This table gathers density of states near the Fermi level and work function for 11 films that contain gold. All of them came from WC calculations run in GPAW. All crystal structures had been relaxed beforehand using PBEsol.

```
crystal       crystal structure                     film  DOS within 0.2 eV of the Fermi level (states/eV per atom)  work function (eV)
ZrCdAu(110)                   –  10 Å, Cd at the surface                                                      0.853                4.23
In3AuSn(010)                 Cm                    3.5 Å                                                      0.696                3.93
ZrAuPd(110)                   –  10 Å, Pd at the surface                                                      0.567                4.19
ZrAu2(110)                    –  10 Å, Au at the surface                                                      0.501                4.46
LiIn4Au(110)                  –   9 Å, Li at the surface                                                      0.494                3.69
AgAuPd(0001)                  –  14 Å, Pd at the surface                                                      0.458                5.32
AlGaAu(110)        half-Heusler                    8.5 Å                                                      0.428                4.67
In2Au(110)                    –   9 Å, Au at the surface                                                      0.377                4.29
Zn2AgAu(110)            Heusler                    6.6 Å                                                      0.359                4.72
Au3Pd(100)               I4/mmm                    6.1 Å                                                      0.342                5.22
AgAu2(0001)                   –  14 Å, Au at the surface                                                      0.278                5.08
```

The density of states near the Fermi level and the work function tended to move in opposite directions in this table. The tendency did not hold for ZrCdAu(110) and LiIn4Au(110). Although ZrCdAu(110) had the higher density of states near the Fermi level, 0.853 states/eV per atom against 0.494 states/eV per atom, its work function was larger (4.23 eV against 3.69 eV).

No crystal in the table exceeded the work function of AgAuPd(0001), which came to 5.32 eV, and none fell below the 3.69 eV of LiIn4Au(110). The 3 crystals that contain indium had a mean work function of 3.97 eV, the rest one of 4.74 eV.